Calculated work function and density of states near the Fermi level for films that contain cobalt

The table below lists the work function and density of states near the Fermi level of 9 films that contain cobalt, calculated with RPBE in SIESTA. The crystal structures had been relaxed with PBE before these calculations.

```
crystal	crystal structure	film	work function (eV)	DOS within 0.2 eV of the Fermi level (states/eV per atom)
CoCu(10-10)	P-3m1	4.4 Å	4.484	0.878
CoAuSe4(010)	P2_1/c	12.0 Å	4.852	0.562
CoNiSiGe(010)	P2_1/m	6.5 Å	4.283	0.656
FeCo(010)	Cmmm	16.1 Å	4.486	0.833
CoPdO2(11-20)	R-3m	8.6 Å	4.277	0.542
Zr2CoP(010)	P2_1/m	3.6 Å	2.979	0.996
CoMo2S4(100)	C2/m	5.6 Å	3.250	0.914
FeCoNi(100)	Imm2	4.9 Å	3.759	1.204
CoAg(11-20)	WC type	6.8 Å	3.893	1.137
```

In most cases, the crystals with the larger work function showed the lower density of states near the Fermi level. An exception to this was found in FeCo(010) compared with CoPdO2(11-20): 4.486 eV against 4.277 eV for the work function, which is larger for FeCo(010), but 0.833 states/eV per atom against 0.542 states/eV per atom for the density of states near the Fermi level, which is higher for FeCo(010).